### Volume per atom and bulk modulus of crystals that contain silicon

We calculated the volume per atom and bulk modulus of 7 crystals that contain silicon with LDA, running the calculations in SIESTA. The table gathers the results. The mean atomic mass is listed for convenience. It is taken from the formula, not from the calculations. With LDA, calculated volumes are usually a little too small, and the densities are therefore slightly too high.

\begin{tabular}{lrrr}
\hline
crystal & volume per atom (Å³) & bulk modulus (GPa) & mean atomic mass (u) \\
\hline
SiGe4Sn3 (P-43m) & 26.270 & 60.0 & 84.34 \\
ScSi3 (Cu3Au type) & 14.796 & 104.4 & 32.30 \\
NiSiGe (P4/nmm) & 13.901 & 144.7 & 53.14 \\
Si5C3 (P-43m) & 12.356 & 170.4 & 22.06 \\
ZnSiN2 (R3m) & 10.232 & 199.8 & 30.37 \\
Sr2SiGeO6 (Fm-3m) & 10.208 & 205.0 & 37.19 \\
Si3N4 (I-43d) & 9.464 & 262.5 & 20.04 \\
\hline
\end{tabular}

Start by finding the ends of the range. SiGe4Sn3 has the largest volume per atom in the table, 26.270 Å³, and Si3N4 has the smallest volume per atom, 9.464 Å³. Sort the crystals by volume per atom and then by bulk modulus, and the second order is exactly the first one reversed. A mean volume per atom of 16.793 Å³ for the 3 crystals that contain germanium stands against 11.712 Å³ for all the others.